## Point defects in crystals that contain nickel: density of states near the Fermi level, defect formation energy and outward shift of the neighbours

For 16 point defects in crystals that contain nickel, the density of states near the Fermi level, defect formation energy and outward shift of the neighbours were calculated at the PBEsol level in Quantum ESPRESSO. The results are tabulated below.

| crystal | crystal structure | defect | DOS within 0.4 eV of the Fermi level (states/eV per atom) | defect formation energy (eV) | mean outward shift of neighbours (Å) |
|---|---|---|---|---|---|
| MnFeNi6 | Fm-3m | Ni-on-Fe antisite, cell of 32 atoms | 0.97 | 0.64 | −0.004 |
| MnFeCo3Ni3 | R-3m | Fe-on-Mn antisite, cell of 32 atoms | 1.05 | −0.27 | −0.013 |
| ZrNi2 | cubic Laves | Ni-on-Zr antisite, cell of 24 atoms | 0.89 | −1.61 | −0.051 |
| Ti2NiMo | Heusler | Ti-on-Ni antisite, cell of 32 atoms | 0.76 | 1.25 | 0.062 |
| NiSe | NiAs type | Se vacancy, cell of 31 atoms | 0.72 | 0.94 | 0.145 |
| TiAlNi2 | Heusler | Ti vacancy, cell of 31 atoms | 0.77 | 2.87 | 0.032 |
| In2Ni | antifluorite | In vacancy, cell of 23 atoms | 0.46 | 1.83 | 0.071 |
| NiS2 | Pa-3 | Ni-on-S antisite, cell of 24 atoms | 0.74 | 0.70 | 0.059 |
| CoNiSi4 | P4/mmm | Si-on-Ni antisite, cell of 24 atoms | 0.25 | 3.05 | 0.094 |
| CoNiCu | I4mm | Ni-on-Co antisite, cell of 27 atoms | 1.00 | −0.11 | 0.006 |
| AlNiCu | P3m1 | Ni-on-Cu antisite, cell of 27 atoms | 0.60 | −0.26 | −0.014 |
| FeNi6Pt | P4/mmm | Fe vacancy, cell of 31 atoms | 1.23 | 2.06 | −0.022 |
| Al5Ni2 | P6_3/mmc | Al-on-Ni antisite (12-fold site), cell of 28 atoms | 0.34 | 2.69 | 0.048 |
| TaNiSi | half-Heusler | Ta vacancy, cell of 23 atoms | 0.40 | −0.54 | 0.041 |
| FeNi2Pd | P4/mmm | Ni-on-Fe antisite, cell of 32 atoms | 0.93 | 0.39 | 0.003 |
| NiRhAs | P4/nmm | As-on-Rh antisite, cell of 24 atoms | 0.40 | 2.94 | 0.037 |

Crystals with a larger outward shift of the neighbours generally had a lower density of states near the Fermi level. The trend did not hold for the Se vacancy in NiSe compared with the Al-on-Ni antisite in Al5Ni2. Although the Se vacancy in NiSe had the larger outward shift of the neighbours (0.145 Å versus 0.048 Å), its density of states near the Fermi level (0.72 states/eV per atom) was higher than that of the Al-on-Ni antisite in Al5Ni2 (0.34 states/eV per atom). Comparing the Ti-on-Ni antisite in Ti2NiMo with the As-on-Rh antisite in NiRhAs gave one more exception. For the Ti-on-Ni antisite in Ti2NiMo, the outward shift of the neighbours was larger (0.062 Å as opposed to 0.037 Å), whereas the density of states near the Fermi level was higher (0.76 states/eV per atom as opposed to 0.40 states/eV per atom). The mean outward shift of the neighbours was −0.009 Å among the 4 crystals that contain iron and 0.044 Å among the rest. The defects were treated as neutral. Energies were referenced to exchange of atoms with the pure elements.